### Table of density, shortest interatomic distance and volume per atom for crystals that contain silicon

The 14 crystals that contain silicon in this table are compared by density, shortest interatomic distance and volume per atom. The calculations used PBEsol and were run in the unnamed code.

\begin{tabular}{lrrrr}
\hline
crystal & structure & density (g/cm³) & shortest distance (Å) & volume per atom (Å³) \\
\hline
Ca2Si & Pnma & 2.3 & 2.96 & 26.6 \\
SiS2 & 2H-MoS2 type & 3.1 & 2.34 & 16.5 \\
BaSi2 & P-3m1 & 4.4 & 2.41 & 24.4 \\
Ti3SiC2 & P6\_3/mmc & 4.6 & 2.07 & 11.7 \\
In2Si2O7 & C2/m & 5.0 & 1.62 & 12.0 \\
ZrSiS & P4/nmm & 5.1 & 2.49 & 16.6 \\
LaSi2 & I4\_1/amd & 5.2 & 2.35 & 21.0 \\
SiSe2 & 2H-MoS2 type & 5.5 & 2.53 & 18.9 \\
NiSi & Pnma & 6.1 & 2.26 & 11.8 \\
HfSiO4 & I4\_1/amd & 7.0 & 1.63 & 10.8 \\
Tl2HgSiSe4 & I-42m & 7.6 & 2.31 & 26.2 \\
YRu3Si2 & P6/mmm & 7.9 & 2.40 & 15.7 \\
WSi2 & Fddd & 10.0 & 2.58 & 13.3 \\
HfSi & Pnma & 10.3 & 2.45 & 16.7 \\
\hline
\end{tabular}

In this set of crystals, density and volume per atom appear to be unrelated. The density follows from two quantities: the mean atomic mass and the volume per atom. Dividing the first (in u) by the second (in Å³) and multiplying by 1.6605 yields g/cm³. HfSi has the highest density in the table (10.3 g/cm³). The lowest density is found for Ca2Si (2.3 g/cm³).